**Table of minimum direct gaps for crystals that contain lead**

For 8 crystals that contain lead, the minimum direct gaps were calculated with TPSS using VASP, and the results are collected in the following table. Structural relaxation was done separately, with PBEsol, before the properties were calculated. The mean atomic mass is not a result of the calculations. It follows directly from the chemical formula.

```
crystal             minimum direct gap (eV)  mean atomic mass (u)
SrHf2PbO6 (P4/mmm)                    3.325                 74.78
SrSn2PbO6 (P4/mmm)                    2.629                 62.82
ZrTi2Pb3O9 (Cm)                       2.587                 63.50
Zr2Pb3O7 (I4/mmm)                     2.102                 76.34
Sr2TiPbO6 (P4/mmm)                    1.371                 52.63
HgPbSeS (P3m1)                        0.634                129.71
Pb3SeS2 (P-3m1)                       0.284                127.45
Pb2SeS (P4/mmm)                       0.179                131.36
```

The largest minimum direct gap in the table belongs to SrHf2PbO6 (3.325 eV), while Pb2SeS has the smallest (0.179 eV). A larger minimum direct gap usually goes together with a lower mean atomic mass in this table. The comparison of SrHf2PbO6 with Sr2TiPbO6 runs against this pattern. Although SrHf2PbO6 has a larger minimum direct gap (3.325 eV versus 1.371 eV), its mean atomic mass of 74.78 u is higher than that of Sr2TiPbO6 (52.63 u).